The table below gathers 16 films with (001) faces and gives their density of states near the Fermi level and net spin moment per atom, all calculated with LDA (VWN) in FLEUR. The crystal structures used here had previously been brought to equilibrium with PBEsol.

```
crystal          crystal structure                     film  DOS within 0.2 eV of the Fermi level (states/eV per atom)  net moment per atom (μB)
Fe2MoB4(001)                  Immm                   18.8 Å                                                       0.59                      0.25
MnS(001)                 rock salt                   14.9 Å                                                       0.65                      2.04
FeB(001)                      Pnma                    9.9 Å                                                       0.76                      0.73
FeNi(001)                        –   9 Å, Fe at the surface                                                       0.80                      1.64
AlInCo4Cu2(001)                  –   8 Å, In at the surface                                                       1.09                      0.59
AlCo2Cu(001)                     –   8 Å, Al at the surface                                                       1.14                      0.54
Co3AgPd(001)                     –   8 Å, Ag at the surface                                                       1.16                      1.11
Co3CuPd(001)                     –   8 Å, Cu at the surface                                                       1.19                      1.10
Co4Ni(001)                    Immm                   18.3 Å                                                       1.19                      1.41
Co3Pd2(001)                      –   8 Å, Pd at the surface                                                       1.22                      1.23
Co(001)                          –  14 Å, Co at the surface                                                       1.22                      1.61
FeCo3(001)                       –  14 Å, Fe at the surface                                                       1.23                      1.84
Co3Ni(001)                       –  14 Å, Ni at the surface                                                       1.25                      1.36
Co3NiPd(001)                     –   8 Å, Ni at the surface                                                       1.40                      1.28
FeNi2Ru(001)                     –   8 Å, Ru at the surface                                                       1.44                      1.01
Co3Rh(001)                       –  14 Å, Rh at the surface                                                       1.51                      1.22
```

The highest density of states near the Fermi level in the table belongs to Co3Rh(001), at 1.51 states/eV per atom, while Fe2MoB4(001) sits at the other end with 0.59 states/eV per atom. The density of states near the Fermi level and the net spin moment per atom show no clear connection in this table. Averaged over the 11 crystals that contain cobalt, the density of states near the Fermi level comes to 1.24 states/eV per atom. The remaining crystals average 0.85 states/eV per atom.